This table collects PBE results for the lattice parameter a, density and band gap of 9 crystals of space group I-42m that contain selenium. I performed the calculations with VASP. I list the mean atomic mass for reference. It follows from the chemical formula rather than from the calculations.

```
crystal     mean atomic mass (u)  a (Å)  density (g/cm³)  band gap (eV)
Ga2FeSe4                      73  5.524            4.863          0.000
Zn2GaCuSe4                    72  5.712            5.198          0.423
Zn4TeSe2S                     72  5.778            4.999          1.193
Zn2InCuSe4                    78  5.808            5.287          0.183
CdCu2SnSe4                    84  5.922            5.498          0.000
Li3PSe4                       46  5.958            3.252          1.881
CaZrAl2Se6                    66  6.709            4.802          0.000
Y2ZnSe4                       80  6.833            4.727          1.468
Rb3NbSe4                      83  7.382            2.945          2.048
```

Averaged over the 3 crystals that contain copper, the band gap is 0.202 eV. The remaining crystals average 1.098 eV. I observe a tendency for the density to decrease as the band gap increases, with some exceptions. An exception is found for Zn2GaCuSe4 and CaZrAl2Se6: the band gap of Zn2GaCuSe4 is larger (0.423 eV against 0.000 eV), yet its density is higher (5.198 g/cm³ against 4.802 g/cm³).

PBE usually gives volumes slightly larger than measured, and hence densities slightly too low.